Calculated values of mean nearest-neighbour distance and density of states near the Fermi level for crystals with the Heusler structure

The table below lists the mean nearest-neighbour distance and density of states near the Fermi level of 16 crystals with the Heusler structure, which I calculated with LDA in ABINIT. The mean atomic mass follows from the formula alone and is not a result of the calculations.

| crystal | mean atomic mass (u) | mean nearest-neighbour distance (Å) | DOS within 0.2 eV of the Fermi level (states/eV per atom) |
|---|---|---|---|
| LiNi2Si | 38.1 | 2.3448 | 0.54 |
| LiCu2Si | 40.5 | 2.4276 | 0.21 |
| Al2NiRh | 53.9 | 2.5121 | 0.57 |
| LiPd2Si | 62.0 | 2.5197 | 0.41 |
| HfGaNi2 | 91.4 | 2.5602 | 0.68 |
| Al2NiAg | 55.1 | 2.5850 | 0.22 |
| ZrGaNi2 | 69.6 | 2.5865 | 0.77 |
| ZrAlNi2 | 58.9 | 2.5972 | 0.78 |
| NbAlRu2 | 80.5 | 2.6351 | 0.09 |
| LiAg2Si | 62.7 | 2.6414 | 0.23 |
| ZrInNi2 | 80.9 | 2.6706 | 0.78 |
| ZrNi2Sn | 81.8 | 2.6724 | 0.55 |
| TiNbMo2 | 83.2 | 2.7171 | 1.02 |
| TaNbMo2 | 116.4 | 2.7473 | 0.57 |
| LiIn2Pt | 107.9 | 2.7902 | 0.25 |
| YInCu2 | 82.7 | 2.7962 | 0.33 |

The smallest mean nearest-neighbour distance in this set is that of LiNi2Si (2.3448 Å), and the largest is that of YInCu2 (2.7962 Å). Looking at the mean nearest-neighbour distances and mean atomic masses together, a larger mean nearest-neighbour distance is mostly accompanied by a higher mean atomic mass. For LiAg2Si and HfGaNi2, the trend is reversed: LiAg2Si has the larger mean nearest-neighbour distance of the two (2.6414 Å and 2.5602 Å), but the mean atomic mass of LiAg2Si (62.7 u) is lower than that of HfGaNi2 (91.4 u). Along ZrAlNi2 2.5972 Å, ZrGaNi2 2.5865 Å, ZrInNi2 2.6706 Å, where only one element changes down a group, the mean nearest-neighbour distance is not monotonic.